# Calculated electron affinity, minimum direct gap and ionisation energy for films that contain arsenic

We calculated the electron affinity, minimum direct gap and ionisation energy of 9 films that contain arsenic with HSE06 in VASP 6.6.1. The table gives the values. All structures used here had first been relaxed with PBEsol.

| crystal | crystal structure | film | electron affinity (eV) | minimum direct gap (eV) | ionisation energy (eV) |
|---|---|---|---|---|---|
| GaInAs2(11-20) | R3m | 4.2 Å | 3.29 | 2.441 | 5.6 |
| CaCd2As2(11-20) | P-3m1 | 6.6 Å | 3.82 | 0.826 | 4.6 |
| Al6AsP4N(100) | – | 8 Å, N at the surface | 3.67 | 2.392 | 5.8 |
| Al2BiAs(11-20) | R3m | 8.5 Å | 3.81 | 1.626 | 5.0 |
| In2AsP(11-20) | R3m | 4.2 Å | 3.31 | 2.418 | 5.6 |
| AlAs(110) | zinc blende | 6.0 Å | 4.95 | 1.158 | 5.8 |
| Al4SbAs2P(010) | Cm | 4.1 Å | 3.51 | 2.715 | 6.0 |
| GaIn4As4P(100) | I-4m2 | 8.4 Å | 3.71 | 1.613 | 5.3 |
| Al4GaAs5(100) | I-4 | 18.0 Å | 4.15 | 1.241 | 5.4 |

Across the table, the minimum direct gap was generally smaller for crystals whose electron affinity was larger. The tendency did not hold for Al2BiAs(11-20) and GaIn4As4P(100). Although the electron affinity of Al2BiAs(11-20) was larger (3.81 eV, compared with 3.71 eV), its minimum direct gap came out larger (1.626 eV, compared with 1.613 eV).